These are my SevenNet-l3i5 results from SevenNet 0.13.0 for 11 films that contain nitrogen, listing the mean nearest-neighbour distance and surface energy of each.

```
crystal,crystal structure,film,mean nearest-neighbour distance (Å),surface energy (J/m²)
W2MoN3(11-20),P-6m2,5.7 Å,2.0728,1.6
YScN2(110),P4/mmm,11.8 Å,2.2912,0.9
GaInN2(010),Cm,5.1 Å,1.9616,1.3
ZnSiN2(11-20),P3m1,9.2 Å,1.7814,0.9
GaN(11-20),wurtzite,14.3 Å,1.9330,1.6
YAl2N3(10-10),P-3m1,13.4 Å,1.9463,1.4
Ti2NO(11-20),R-3m,6.0 Å,1.9909,2.0
ZrN(110),rock salt,9.7 Å,2.2430,2.2
Sc2BiN3(010),Immm,9.6 Å,2.1840,0.4
NbNO(100),I4_1md,5.9 Å,1.9570,0.7
MgRuN2(11-20),R3m,8.2 Å,1.8950,0.6
```

Of all the entries, YScN2(110) comes out with the largest mean nearest-neighbour distance (2.2912 Å), while the smallest mean nearest-neighbour distance belongs to ZnSiN2(11-20) (1.7814 Å). The surface energy tells you little about the mean nearest-neighbour distance in this table. I don't see a consistent pattern.